**Surface energy and electron affinity of films that contain oxygen**

Given below: surface energy and electron affinity of 8 films that contain oxygen. All values were calculated with PBE, using Quantum ESPRESSO.

```
crystal	crystal structure	film	surface energy (J/m²)	electron affinity (eV)
Ca4ZnO5(110)	I4/m	21.1 Å	1.1	1.337
YTaO4(100)	P2_1	15.5 Å	1.0	3.711
MgZnO2(11-20)	P-6m2	3.5 Å	1.0	3.354
La2SO2(11-20)	P-3m1	6.1 Å	0.9	1.784
ZrTiO4(010)	Pc	5.0 Å	0.7	4.379
TiSnO4(100)	I-4m2	5.8 Å	0.6	4.252
Pb2ClOF(110)	Cmme	8.0 Å	0.4	2.982
NaLiCl2O8(010)	Amm2	3.4 Å	0.1	2.092
```

ZrTiO4(010) has the largest electron affinity in the table, 4.379 eV, and Ca4ZnO5(110) the smallest, 1.337 eV. Sorting by surface energy gives no clear order in the electron affinity.